### Calculated maximum zone-centre phonon frequency without LO shift, density, formation energy and Young's modulus of crystals of space group Cmmm that contain tungsten

For 8 crystals of space group Cmmm that contain tungsten, the maximum zone-centre phonon frequency without LO shift, density, formation energy and Young's modulus were calculated in SevenNet 0.13.0 with SevenNet-l3i5, and the table collects the results.

| crystal | max. phonon at Γ, no LO shift (cm⁻¹) | density (g/cm³) | formation energy (eV/atom) | Young's modulus (GPa) |
|---|---|---|---|---|
| NbW | 181.70 | 13.5 | -0.0549 | 144 |
| TaW5 | 191.09 | 18.6 | -0.0799 | 232 |
| NbV2W3 | 288.95 | 13.2 | -0.1031 | 164 |
| RuWMoB2 | 657.14 | 11.8 | -0.3130 | 270 |
| CoWMoB2 | 709.25 | 11.4 | -0.4054 | 298 |
| FeWMoB2 | 570.25 | 11.3 | -0.4153 | 293 |
| WMoSi4 | 476.54 | 8.0 | -0.4418 | 258 |
| MnWMoB2 | 567.64 | 11.1 | -0.4513 | 310 |

On the whole, the Young's modulus rose with the maximum zone-centre phonon frequency without LO shift, though not in every case. This did not hold for RuWMoB2 and MnWMoB2. RuWMoB2 had a higher maximum zone-centre phonon frequency without LO shift (657.14 cm⁻¹, against 567.64 cm⁻¹ for MnWMoB2), and yet its Young's modulus was lower: 270 GPa against 310 GPa. The lowest Young's modulus in the table belonged to NbW (144 GPa), the highest to MnWMoB2 (310 GPa).